# Point defects in crystals that contain oxygen, calculated distance to the site's neighbours and density of states near the Fermi level

The table lists the distance to the site's neighbours and density of states near the Fermi level of 7 point defects in crystals that contain oxygen, as calculated with HSE06 in the unnamed code.

| crystal | crystal structure | defect | mean distance to neighbours (Å) | DOS within 0.4 eV of the Fermi level (states/eV per atom) |
|---|---|---|---|---|
| Ti2O | CdI2 type | N-doped, cell of 27 atoms | 2.086 | 0.2 |
| RuO2 | Pa-3 | Bi-doped, cell of 24 atoms | 2.223 | 0.3 |
| CdO | rock salt | 12.5% As | 2.543 | 0.3 |
| Sr2RuO4 | I4/mmm | N-doped, cell of 35 atoms | 1.659 | 0.2 |
| La2BiO2 | I4/mmm | Mo-doped, cell of 25 atoms | 3.844 | 0.0 |
| SrCu2O3 | Cmmm | 8.33% F | 2.116 | 0.2 |
| IrO2 | rutile | 6.25% C | 1.913 | 0.3 |

The distance to the site's neighbours cannot be told from the density of states near the Fermi level here, since no clear relation between the two is found. The distance to the site's neighbours of Mo-doped La2BiO2, 3.844 Å, is the largest value in the table. At the other end, 1.659 Å is obtained for N-doped Sr2RuO4.